The following table brings together 7 crystals that contain lanthanum, with mean nearest-neighbour distance and formation energy for each, as calculated with PBEsol in the program Quantum ESPRESSO.

```
crystal     structure  mean nearest-neighbour distance (Å)  formation energy (eV/atom)
SrLa2TiO6         R32                               2.0831                      −3.009
Ba2LaTaO6        C2/m                               2.1687                      −3.172
La2O3            R-3c                               2.3878                      −3.432
Li2La2Si3        Cmcm                               2.6876                      −0.652
La2CuAgSi2      P-6m2                               2.6923                      −0.568
LaAl3Pd2       P6/mmm                               2.7227                      −0.843
LaAl3        P6_3/mmc                               2.8642                      −0.452
```

As a rule, crystals with a larger mean nearest-neighbour distance here also have a higher formation energy, though the pattern is not without exceptions. The comparison between La2O3 and SrLa2TiO6 breaks the pattern. The mean nearest-neighbour distance is 2.3878 Å for La2O3 and 2.0831 Å for SrLa2TiO6, but the formation energy of La2O3, −3.432 eV/atom, is lower than the −3.009 eV/atom found for SrLa2TiO6. Among the 3 entries that contain oxygen, the mean formation energy is −3.204 eV/atom, while for the others it is −0.629 eV/atom.